### Formation energy and refractive index for a set of crystals of space group Pmm2 that contain oxygen

We report calculated formation energy and refractive index for 7 crystals of space group Pmm2 that contain oxygen. Calculations used PBE in VASP 6.6.1.

```
crystal     formation energy (eV/atom)  long-wavelength refractive index
ZrTiGe2O6                       −2.268                              2.39
ZrTiSn2O6                       −2.360                              2.50
ZrTiSnPbO6                      −2.399                              2.48
Ca2ScTaO6                       −3.087                              2.10
SrTi2PbO6                       −2.749                              2.32
BaCaTi2O6                       −3.109                              2.29
Li2TaNbO6                       −2.608                              2.12
```

The highest formation energy is found for ZrTiGe2O6, the lowest formation energy for BaCaTi2O6. Crystals with a higher formation energy tend to have a higher refractive index.

Compared with ZrTiSn2O6, ZrTiGe2O6 has a higher formation energy (−2.268 eV/atom against −2.360 eV/atom), while its refractive index is lower (2.39 against 2.50). Mean formation energy: −2.342 eV/atom for the 3 crystals that contain zirconium, −2.888 eV/atom for the rest.

Whether each of these crystals can be made is not addressed by calculations of this kind, and some exist only in computation.